**Point defects in crystals that contain cadmium: change in volume per atom, distance to the site's neighbours and maximum gap near the Fermi level**

This page lists the change in volume per atom, distance to the site's neighbours and maximum gap near the Fermi level of 16 point defects in crystals that contain cadmium. I calculated all values with LDA in VASP.

```json
[
  {"crystal": "Cd4Te2SeS", "crystal structure": "Pmm2", "defect": "6.25% Ag", "change in volume (%)": -0.86, "mean distance to neighbours (Å)": 2.6178, "max. gap near the Fermi level (eV)": 0.274},
  {"crystal": "CdS", "crystal structure": "wurtzite", "defect": "12.5% Mn", "change in volume (%)": -2.51, "mean distance to neighbours (Å)": 2.3550, "max. gap near the Fermi level (eV)": 0.533},
  {"crystal": "ZnCdTe2", "crystal structure": "P-4m2", "defect": "25% Ag", "change in volume (%)": -1.92, "mean distance to neighbours (Å)": 2.6835, "max. gap near the Fermi level (eV)": 0.757},
  {"crystal": "ZnCd3Te2Se2", "crystal structure": "Cmm2", "defect": "12.5% As", "change in volume (%)": -0.34, "mean distance to neighbours (Å)": 2.5106, "max. gap near the Fermi level (eV)": 0.404},
  {"crystal": "Zn4CdSe2S3", "crystal structure": "R3m", "defect": "P-doped, cell of 30 atoms", "change in volume (%)": -1.06, "mean distance to neighbours (Å)": 2.2765, "max. gap near the Fermi level (eV)": 1.056},
  {"crystal": "Zn5Cd3S8", "crystal structure": "P3m1", "defect": "12.5% Cl", "change in volume (%)": 3.46, "mean distance to neighbours (Å)": 2.5264, "max. gap near the Fermi level (eV)": 0.241},
  {"crystal": "ZnCdSn2O6", "crystal structure": "R3", "defect": "Cu-doped, cell of 40 atoms", "change in volume (%)": -1.58, "mean distance to neighbours (Å)": 2.1597, "max. gap near the Fermi level (eV)": 0.443},
  {"crystal": "Mg4CdCuO6", "crystal structure": "P2/m", "defect": "4.17% N", "change in volume (%)": 0.16, "mean distance to neighbours (Å)": 2.1107, "max. gap near the Fermi level (eV)": 1.694},
  {"crystal": "ZnCd3S4", "crystal structure": "P-43m", "defect": "25% In", "change in volume (%)": 2.67, "mean distance to neighbours (Å)": 2.5059, "max. gap near the Fermi level (eV)": 0.994},
  {"crystal": "BeCdSeS", "crystal structure": "R3m", "defect": "Sb-doped, cell of 28 atoms", "change in volume (%)": 2.40, "mean distance to neighbours (Å)": 2.3217, "max. gap near the Fermi level (eV)": 1.174},
  {"crystal": "Cd4PbSe5", "crystal structure": "Imm2", "defect": "25% Al", "change in volume (%)": -6.83, "mean distance to neighbours (Å)": 2.4176, "max. gap near the Fermi level (eV)": 0.334},
  {"crystal": "Cd2TeSe", "crystal structure": "P-4m2", "defect": "P-doped, cell of 32 atoms", "change in volume (%)": -2.19, "mean distance to neighbours (Å)": 2.4622, "max. gap near the Fermi level (eV)": 0.375},
  {"crystal": "In2CdO4", "crystal structure": "spinel", "defect": "25% Mg", "change in volume (%)": -3.92, "mean distance to neighbours (Å)": 2.0916, "max. gap near the Fermi level (eV)": 1.445},
  {"crystal": "ZnCdSe2", "crystal structure": "R3m", "defect": "Hg-doped, cell of 28 atoms", "change in volume (%)": 1.77, "mean distance to neighbours (Å)": 2.6441, "max. gap near the Fermi level (eV)": 0.457},
  {"crystal": "Cd6TeSe5", "crystal structure": "R3", "defect": "In-doped, cell of 24 atoms", "change in volume (%)": 1.27, "mean distance to neighbours (Å)": 2.7284, "max. gap near the Fermi level (eV)": 0.240},
  {"crystal": "Cd3Te2Se", "crystal structure": "P31m", "defect": "25% As", "change in volume (%)": -4.05, "mean distance to neighbours (Å)": 2.5528, "max. gap near the Fermi level (eV)": 0.247}
]
```

The largest distance to the site's neighbours in the table belongs to In-doped Cd6TeSe5 (2.7284 Å), the smallest to In2CdO4 with 25% Mg (2.0916 Å). As a rule, the larger the distance to the site's neighbours, the smaller the maximum gap near the Fermi level, although the trend is not strict. One exception is ZnCdTe2 with 25% Ag: its distance to the site's neighbours is larger than that of Cd4PbSe5 with 25% Al (2.6835 Å against 2.4176 Å), yet its maximum gap near the Fermi level is larger (0.757 eV against 0.334 eV). ZnCd3Te2Se2 with 12.5% As and ZnCd3S4 with 25% In have nearly the same distance to the site's neighbours (2.5106 Å and 2.5059 Å), but clearly different maximum gaps near the Fermi level (0.404 eV and 0.994 eV).